For 17 crystals that contain tungsten I calculated minimum direct gaps with LDA. The runs were done in GPAW, and the results are in the table. Geometries come from an earlier relaxation with rev-vdW-DF2. Note on the mass column: it is determined by the formula and involves no calculation.

| crystal | mean atomic mass (u) | minimum direct gap (eV) |
|---|---|---|
| HgWSeO6 (P-42_1m) | 62.16 | 2.32 |
| WMoO6 (Pmn2_1) | 46.97 | 2.12 |
| WSiSnO6 (R3) | 47.40 | 1.69 |
| WMoS4 (P-6m2) | 68.01 | 1.51 |
| WMoS4 (Pmma) | 68.01 | 1.43 |
| WMo3S8 (Pmm2) | 60.68 | 1.41 |
| WMo2Se6 (P3m1) | 94.40 | 1.29 |
| WMoO4 (P-6m2) | 57.30 | 1.24 |
| WMoO4 (P-3m1) | 57.30 | 1.20 |
| WMoTe2Se2 (P3m1) | 115.49 | 1.12 |
| WMo3Se8 (Pmm2) | 91.95 | 1.06 |
| HfWO5 (Pmc2_1) | 63.19 | 0.99 |
| WMo2Se2S4 (P3m1) | 73.55 | 0.95 |
| WMo3Te8 (P-6m2) | 124.37 | 0.94 |
| W4Te3Se5 (Pm) | 126.08 | 0.91 |
| WMo3Te6Se2 (P3m1) | 116.27 | 0.73 |
| NbReW2Te8 (Pmm2) | 138.97 | 0.64 |

Sorting by minimum direct gap roughly reverses the order by mean atomic mass, with a larger minimum direct gap usually meaning a lower mean atomic mass. WMoS4 (P-6m2) goes against this: its minimum direct gap is larger than that of WMoO4 (P-3m1) (1.51 eV against 1.20 eV), yet its mean atomic mass is higher (68.01 u against 57.30 u).